**Distance to the site's neighbours and change in volume per atom of point defects in crystals that contain tellurium**

The table below lists the distance to the site's neighbours and change in volume per atom of 9 point defects in crystals that contain tellurium, calculated with SevenNet-0+D3(BJ) in SevenNet.

| crystal | crystal structure | defect | mean distance to neighbours (Å) | change in volume (%) |
|---|---|---|---|---|
| GaInTeSe | R3m | N-doped, +1% biaxial strain in the (0001) plane, cell of 28 atoms | 1.97 | −2.76 |
| Cd3HgTe2Se2 | Pmm2 | 12.5% As, −1% biaxial strain in the (001) plane | 2.57 | −0.94 |
| MgCd2HgTe4 | Cm | 25% Cu | 2.57 | −4.26 |
| MgCdTe2 | R3m | As-doped, +0.75% biaxial strain in the (0001) plane, cell of 28 atoms | 2.58 | −0.95 |
| Ga2TeSe | R3m | 25% Cl, −1% biaxial strain in the (0001) plane | 2.61 | −0.08 |
| Mo4Te3Se2S3 | P3m1 | I-doped, cell of 36 atoms | 2.71 | 0.24 |
| Ga3InTe4 | P3m1 | Bi-doped, cell of 32 atoms | 2.87 | 0.88 |
| MoTeSe | Pmma | Bi-doped, cell of 24 atoms | 2.91 | 3.43 |
| Bi3SbTe5Se | P1 | Sn-doped, cell of 30 atoms | 3.09 | −0.66 |

- The distance to the site's neighbours ranges from 1.97 Å for N-doped GaInTeSe to 3.09 Å for Sn-doped Bi3SbTe5Se.
- The change in volume per atom and the distance to the site's neighbours tend to rise together: a larger change in volume per atom usually comes with a larger distance to the site's neighbours.
- For I-doped Mo4Te3Se2S3 (change in volume per atom 0.24 %, distance to the site's neighbours 2.71 Å) and Sn-doped Bi3SbTe5Se (change in volume per atom −0.66 %, distance to the site's neighbours 3.09 Å), the tendency fails: the larger change in volume per atom belongs to I-doped Mo4Te3Se2S3, yet its distance to the site's neighbours is smaller.